**Results for crystals of three elements: maximum atomic spin moment and density**

This memo reports the maximum atomic spin moment and density of 17 crystals of three elements. All values were calculated with r2SCAN using VASP.

| crystal | structure | max. spin moment of an atom (μB) | density (g/cm³) |
|---|---|---|---|
| LiCu2F4 | spinel | 0.44 | 4.4 |
| VMoO5 | P4/n | 0.97 | 4.1 |
| CrWO6 | P4/mmm | 1.13 | 5.3 |
| NiMoSi | half-Heusler | 1.40 | 7.0 |
| Nb3MoO8 | Cmmm | 2.00 | 5.9 |
| Cs2CrF6 | Fm-3m | 2.02 | 4.0 |
| AlFe2Mo | I4/mmm | 2.18 | 7.5 |
| TaCrN2 | P3m1 | 2.21 | 9.1 |
| K2MnF6 | Fm-3m | 2.78 | 3.1 |
| CrAgO2 | C2/m | 2.83 | 6.7 |
| CuCrO2 | C2/m | 2.84 | 5.6 |
| ZnCr2S4 | spinel | 3.04 | 4.0 |
| FeNiPt2 | P3m1 | 3.10 | 15.4 |
| FeNiPt2 | P4/mmm | 3.45 | 15.5 |
| FePO4 | P6_422 | 4.11 | 2.6 |
| MnCrSe2 | P4/mmm | 4.50 | 5.6 |
| MnTlF3 | cubic perovskite | 4.62 | 6.9 |

The maximum atomic spin moment ranges from 0.44 μB for LiCu2F4 to 4.62 μB for MnTlF3. From these data, no systematic connection between density and maximum atomic spin moment can be identified.

The density is nearly the same for NiMoSi and MnTlF3 (7.0 g/cm³ and 6.9 g/cm³), but their maximum atomic spin moments differ clearly, at 1.40 μB and 4.62 μB. A mean maximum atomic spin moment of 3.97 μB is obtained for the 3 crystals that contain manganese, against 2.27 μB for all others.